Calculated densities of states near the Fermi level for crystals that contain indium

Here you will find calculated values of the densities of states near the Fermi level for 6 crystals that contain indium. The calculations were done with PBE+U in GPAW 26.7.0. The calculations use structures that had first been relaxed with PBEsol. The mean atomic mass depends only on the formula and is listed for reference, not as a calculated result.

```
crystal    structure  mean atomic mass (u)  DOS within 0.2 eV of the Fermi level (states/eV per atom)
InCuO2          P3m1                 52.59                                                       0.37
InCuTeO         Pmm2                 80.49                                                       0.28
V2InAgO6      P4/mmm                 42.06                                                       0.27
InCuSn2O6       Pmm2                 51.18                                                       0.19
In2NiSnO6      P-6m2                 50.30                                                       0.12
InCu3O2         R-3m                 56.24                                                       0.07
```

There is no clear connection between the density of states near the Fermi level and the mean atomic mass among these crystals. The highest density of states near the Fermi level in the table belongs to InCuO2, at 0.37 states/eV per atom. The lowest belongs to InCu3O2, at 0.07 states/eV per atom.